Calculated distance to the site's neighbours, density of states near the Fermi level, change in volume per atom and substitution energy of cobalt-doped crystals

For 14 cobalt-doped crystals, the distance to the site's neighbours, density of states near the Fermi level, change in volume per atom and substitution energy were calculated with HSE06 using the unnamed code, and the results are collected below.

| crystal | crystal structure | defect | mean distance to neighbours (Å) | DOS within 0.4 eV of the Fermi level (states/eV per atom) | change in volume (%) | substitution energy (eV) |
|---|---|---|---|---|---|---|
| Ti | hcp | Co-doped, cell of 36 atoms | 2.834 | 0.7 | -1.5 | 1.50 |
| Ti5Ni4P4 | I4/m | Co-doped, cell of 26 atoms | 2.545 | 0.5 | -0.3 | 0.83 |
| Ir3W | P6_3/mmc | Co-doped, cell of 24 atoms | 2.688 | 0.5 | -1.0 | 1.40 |
| In2Pt | antifluorite | Co-doped, cell of 24 atoms | 2.662 | 0.4 | -1.4 | 2.84 |
| IrSn2 | fluorite | Co-doped, cell of 24 atoms | 2.672 | 0.4 | -1.2 | 1.60 |
| VIr3 | Cu3Au type | Co-doped, cell of 32 atoms | 2.640 | 0.4 | -0.8 | 1.35 |
| WN | WC type | Co-doped, cell of 36 atoms | 2.247 | 0.4 | -0.4 | -1.18 |
| In3Pd2 | P-3m1 | Co-doped, cell of 30 atoms | 2.826 | 0.3 | -1.1 | 2.48 |
| MnAl12 | Im-3 | Co-doped, cell of 52 atoms | 2.664 | 0.2 | 0.1 | -1.03 |
| Al3Ni2 | P-3m1 | Co-doped, cell of 45 atoms | 2.505 | 0.2 | -0.2 | 0.95 |
| Pd2Si | P-62m | Co-doped, cell of 27 atoms | 2.264 | 0.2 | -1.3 | 1.60 |
| NbAl5Ni2 | I4/mmm | Co-doped, cell of 32 atoms | 2.548 | 0.2 | -0.4 | 0.63 |
| AlRh | CsCl type | Co-doped, cell of 32 atoms | 2.530 | 0.2 | -0.8 | 1.98 |
| NbN | WC type | Co-doped, cell of 36 atoms | 2.281 | 0.1 | -0.8 | 4.38 |

Values of substitution energy range from -1.18 eV for Co-doped WN to 4.38 eV for Co-doped NbN. Crystals with a larger change in volume per atom tend to have a lower substitution energy. Exceptions exist. One is Co-doped NbN, whose change in volume per atom of -0.8 % is larger than the -1.5 % of Co-doped Ti, while its substitution energy of 4.38 eV is higher than the 1.50 eV of Co-doped Ti.

All defects are treated as neutral. Their energies are given for exchange of atoms with the pure elements.